### Table of volume per atom and density for crystals that contain titanium

This entry records volume per atom and density of 15 crystals that contain titanium. The values were calculated with RPBE, using VASP.

\begin{tabular}{lrr}
\hline
crystal & volume per atom (Å³) & density (g/cm³) \\
\hline
ScTiN2 (Pmmn) & 10.677 & 4.7 \\
TiO2 (P4\_2/mnm) & 10.938 & 4.0 \\
Zr2Ti3N5 (I4/mmm) & 10.959 & 6.0 \\
BaTiAl2O6 (I-42m) & 11.366 & 4.9 \\
ZrHf2TiN4 (I-4m2) & 11.565 & 9.9 \\
HfTiC2 (P4/nmm) & 11.668 & 8.9 \\
BaTiO3 (cubic perovskite) & 13.351 & 5.8 \\
TiC (zinc blende) & 13.528 & 3.7 \\
Ti2CoSi (F-43m) & 13.964 & 5.4 \\
TiWSi4 (F222) & 14.044 & 6.8 \\
Ti2MnIr (P4/mmm) & 14.317 & 9.9 \\
TiNbAl4Ni2 (Pmm2) & 14.958 & 5.1 \\
ZrTi2VSi4 (Pmmm) & 15.377 & 4.7 \\
Ti2Al5Mo (P4/mmm) & 16.036 & 4.2 \\
Hf3Ti3Al2Pt (Amm2) & 19.195 & 8.9 \\
\hline
\end{tabular}

- The volume per atom ranged from 10.677 Å³ for ScTiN2 to 19.195 Å³ for Hf3Ti3Al2Pt.
- The volume per atom and the density did not follow each other in any clear way here.
- Density is the mean atomic mass divided by the volume per atom. With the mass in u and the volume in Å³, the quotient times 1.6605 gives g/cm³.
- Of the crystals listed, 3 contain nitrogen. Their mean volume per atom was 11.067 Å³, that of the others 14.062 Å³.